Debye temperature, shear modulus and bulk modulus of crystals of two elements from calculation

For 16 crystals of two elements, the Debye temperature, shear modulus and bulk modulus listed here were calculated with revPBE, using SIESTA.

```
crystal    structure  elastic Debye temperature (K)  shear modulus (GPa)  bulk modulus (GPa)
HgO         wurtzite                           98.7                 5.71               82.21
CdAu         WC type                          159.2                21.19               84.61
CdAg         WC type                          195.3                22.89               69.35
CdPd         WC type                          197.4                23.78               89.60
CuPt3     Cu3Au type                          247.0                59.16              203.14
Pd3Pt     Cu3Au type                          257.4                50.31              178.51
YZn        CsCl type                          286.0                33.37               66.04
MnPt3     Cu3Au type                          288.8                80.12              195.21
GaAs     zinc blende                          322.7                39.42               57.74
HfRu       CsCl type                          345.7                97.19              195.31
MoSb       CsCl type                          354.1                77.13              152.96
FeMo       CsCl type                          382.9                68.42              208.64
GaRu       CsCl type                          398.2                83.94              179.52
SiGe     zinc blende                          460.3                57.92               74.69
TiRu       CsCl type                          485.0               107.40              208.03
WO3           P6/mmm                          560.2               111.27              170.71
```

Of the crystals listed, WO3 has the highest Debye temperature, 560.2 K, and HgO the lowest, 98.7 K. In general, a higher shear modulus goes together with a higher Debye temperature, though not in every case.

For MnPt3, the shear modulus of 80.12 GPa exceeds the 57.92 GPa of SiGe, yet its Debye temperature is lower, 288.8 K against 460.3 K, contrary to the trend. For the 3 crystals that contain cadmium, the Debye temperature averages 184.0 K, whereas the other crystals average 345.2 K.